**Crystals that contain bismuth, calculated density, formation energy and volume per atom**

The table lists the density, formation energy and volume per atom of 6 crystals that contain bismuth, as calculated with PET-MAD-S 1.6 in UPET.

| crystal | density (g/cm³) | formation energy (eV/atom) | volume per atom (Å³) |
|---|---|---|---|
| CdBi2 (I4_122) | 8.34 | 0.0469 | 35.199 |
| Ga6Bi5Sb (Cm) | 6.94 | −0.0612 | 31.586 |
| Bi4Se3SI4 (Pm) | 6.49 | −0.5729 | 34.394 |
| Be3AlBi2P (P-6m2) | 5.98 | 0.2687 | 19.950 |
| Y2BiP3 (P-6m2) | 5.48 | −0.9985 | 24.219 |
| Cs2AgBiBr6 (Fm-3m) | 4.84 | −1.4233 | 36.404 |

Among the listed crystals, the density is highest for CdBi2, at 8.34 g/cm³, and lowest for Cs2AgBiBr6, at 4.84 g/cm³. Crystals with a higher density tend to have a higher formation energy as well. Ga6Bi5Sb and Be3AlBi2P go against this. Although the density of Ga6Bi5Sb (6.94 g/cm³) is higher than that of Be3AlBi2P (5.98 g/cm³), a lower formation energy is obtained for Ga6Bi5Sb: −0.0612 eV/atom against 0.2687 eV/atom.